**Computed minimum direct gap, lattice parameter a and effective electron mass for crystals of space group I-4m2 that contain carbon**

The minimum direct gap, lattice parameter a and effective electron mass of 7 crystals of space group I-4m2 that contain carbon were computed with r2SCAN. VASP 6.6.1 was used for all runs, and the table shows the results.

\begin{tabular}{lrrr}
\hline
crystal & minimum direct gap (eV) & a (Å) & electron mass (mₑ) \\
\hline
In2H2C & 1.32 & 4.095 & 0.251 \\
Y2H2C & 1.53 & 4.155 & 1.502 \\
Sc2H2C & 1.77 & 3.893 & 1.932 \\
Lu2H2C & 1.63 & 4.067 & 1.490 \\
Si2C3 & 1.93 & 2.973 & 0.364 \\
HfSi2C3 & 0.62 & 3.226 & 0.290 \\
ZrSi2C3 & 0.55 & 3.233 & 0.292 \\
\hline
\end{tabular}

The largest lattice parameter a belongs to Y2H2C, at 4.155 Å. The smallest belongs to Si2C3, at 2.973 Å. The effective electron mass does not follow the lattice parameter a in any clear way here.